Mean nearest-neighbour distance, Young's modulus and bulk modulus of crystals of 5 elements

The values in this table are mean nearest-neighbour distance, Young's modulus and bulk modulus for 8 crystals of 5 elements, calculated in UPET at the PET-OMat-S level.

```
crystal	structure	mean nearest-neighbour distance (Å)	Young's modulus (GPa)	bulk modulus (GPa)
HfTiNbRuN4	P2/m	2.177	270.84	267
ZrTaNbVC4	R3m	2.209	420.76	264
ZrHfNbCN2	Pmmn	2.240	369.75	249
Ta2PtWSi3Ge	Pm	2.522	138.83	190
YAl3Ga3InN8	Pm	1.956	195.04	154
La2AuPt3SiSn3	P1	2.695	56.58	94
Zn3CdTeSe2S	Cmm2	2.481	60.61	51
Al4In4Bi4AsP3	Imm2	2.581	50.59	45
```

Crystals with a higher Young's modulus tend to have a higher bulk modulus as well, though this is a tendency rather than a strict rule. ZrTaNbVC4 and HfTiNbRuN4 are a case where the trend breaks. Although ZrTaNbVC4 has the higher Young's modulus, at 420.76 GPa versus 270.84 GPa, its bulk modulus is lower, at 264 GPa versus 267 GPa. The bulk modulus is highest for HfTiNbRuN4, with 267 GPa, and lowest for Al4In4Bi4AsP3, with 45 GPa.